I computed the density of states near the Fermi level and mean nearest-neighbour distance of 10 films that contain hafnium at the PBEsol level with the unnamed plane-wave code, and the table below summarizes the values.

| crystal | crystal structure | film | DOS within 0.2 eV of the Fermi level (states/eV per atom) | mean nearest-neighbour distance (Å) |
|---|---|---|---|---|
| HfTa2C3(001) | I4/mmm | 20.2 Å | 0.3 | 2.1951 |
| Th3HfNi4(100) | – | 14 Å, Hf at the surface | 1.0 | 2.6601 |
| Hf2Ti2PdSi6Ge(100) | – | 9 Å, Pd at the surface | 0.6 | 2.5311 |
| HfTi2C3(001) | – | 13 Å, Hf at the surface | 0.2 | 2.1343 |
| Hf2Cu(001) | I4/mmm | 11.0 Å | 1.7 | 2.7645 |
| Hf2AlN(10-10) | P6_3/mmc | 13.7 Å | 0.5 | 2.3663 |
| Hf2Ti2PtSi6Ge(100) | – | 9 Å, Pt at the surface | 0.6 | 2.5380 |
| HfP(11-20) | P6_3/mmc | 5.4 Å | 0.4 | 2.4740 |
| Zr2HfN3(010) | C2/m | 4.8 Å | 0.6 | 2.2038 |
| Sc4Hf2Pt9Si6(010) | – | 13 Å, Hf at the surface | 0.4 | 2.5321 |

Crystals with a larger mean nearest-neighbour distance tend to have a higher density of states near the Fermi level as well, although the trend is not without exceptions. The tendency does not hold for Sc4Hf2Pt9Si6(010) and Zr2HfN3(010). The mean nearest-neighbour distance of Sc4Hf2Pt9Si6(010) is larger (2.5321 Å, against 2.2038 Å for Zr2HfN3(010)). Its density of states near the Fermi level is lower (0.4 states/eV per atom, against 0.6 states/eV per atom). Of the crystals in the table, Hf2Cu(001) has the largest mean nearest-neighbour distance (2.7645 Å) and HfTi2C3(001) the smallest (2.1343 Å).